### Crystals that contain tellurium, maximum zone-centre phonon frequency without LO shift and minimum direct gap

The maximum zone-centre phonon frequency without LO shift and minimum direct gap in this table come from HSE06+D3 calculations in VASP 6.6.1 and cover 6 crystals that contain tellurium.

| crystal | structure | max. phonon at Γ, no LO shift (cm⁻¹) | minimum direct gap (eV) |
|---|---|---|---|
| Te2C | Pnma | 1137.94 | 1.8 |
| Te2C | P4_2/mnm | 1137.80 | 2.4 |
| Te2C | Pa-3 | 1132.28 | 2.2 |
| Al2TeSe | P-6m2 | 457.37 | 2.1 |
| Ga2TeSe | P-6m2 | 299.94 | 1.0 |
| In2TeSe | P-6m2 | 216.23 | 0.7 |

Of all entries, Te2C (Pnma) has the highest maximum zone-centre phonon frequency without LO shift, at 1137.94 cm⁻¹, and In2TeSe has the lowest, at 216.23 cm⁻¹. Where the maximum zone-centre phonon frequency without LO shift is higher, the minimum direct gap is usually larger too. One case against the trend: for Te2C (Pnma) the maximum zone-centre phonon frequency without LO shift is 1137.94 cm⁻¹ and the minimum direct gap is 1.8 eV, for Te2C (Pa-3) the maximum zone-centre phonon frequency without LO shift is 1132.28 cm⁻¹ and the minimum direct gap is 2.2 eV. The higher maximum zone-centre phonon frequency without LO shift here comes with the smaller minimum direct gap. Mean maximum zone-centre phonon frequency without LO shift: 324.51 cm⁻¹ for the 3 crystals that contain selenium, 1136.01 cm⁻¹ for all others. In the series Al2TeSe 457.37 cm⁻¹, Ga2TeSe 299.94 cm⁻¹, In2TeSe 216.23 cm⁻¹, only one element changes, moving down its group, and the maximum zone-centre phonon frequency without LO shift goes down every time.